**Computed density and volume per atom across crystals of space group Pm that contain tin**

We calculated the density and volume per atom for 11 crystals of space group Pm that contain tin using SevenNet-0 in SevenNet, and the results are gathered in the table. The mean atomic mass is not a calculated result. It follows directly from the chemical formula.

<table>
<tr><th>crystal</th><th>density (g/cm³)</th><th>mean atomic mass (u)</th><th>volume per atom (Å³)</th></tr>
<tr><td>Si2GeSnO8</td><td>5.4</td><td>31</td><td>9.535</td></tr>
<tr><td>Mg2ZnCdSn4O12</td><td>6.3</td><td>45</td><td>11.783</td></tr>
<tr><td>KScHfSnO6</td><td>5.6</td><td>48</td><td>14.209</td></tr>
<tr><td>ZnSnO2</td><td>5.7</td><td>54</td><td>15.738</td></tr>
<tr><td>Si4GeSnC2</td><td>4.2</td><td>41</td><td>16.149</td></tr>
<tr><td>Cu3Ag3Sn2</td><td>9.2</td><td>94</td><td>16.973</td></tr>
<tr><td>Cu2Ag3PdSn2</td><td>9.6</td><td>99</td><td>17.192</td></tr>
<tr><td>NiAg2Sn</td><td>9.3</td><td>98</td><td>17.523</td></tr>
<tr><td>Si4Sn3C</td><td>4.5</td><td>60</td><td>22.382</td></tr>
<tr><td>Si5Sn2Pb</td><td>4.6</td><td>73</td><td>26.576</td></tr>
<tr><td>Si3GeSn4</td><td>4.7</td><td>79</td><td>28.018</td></tr>
</table>

By and large, the volume per atom and the mean atomic mass rise together here: where the volume per atom is larger, the mean atomic mass is usually higher too. Si4Sn3C runs against this trend. Its volume per atom is larger than that of Cu3Ag3Sn2 (22.382 Å³ against 16.973 Å³), yet its mean atomic mass is lower (60 u against 94 u). The largest volume per atom in the table belongs to Si3GeSn4, at 28.018 Å³. At the other end, Si2GeSnO8 has the smallest volume per atom, at 9.535 Å³. The 4 crystals that contain oxygen have a mean volume per atom of 12.816 Å³. The others average 20.688 Å³.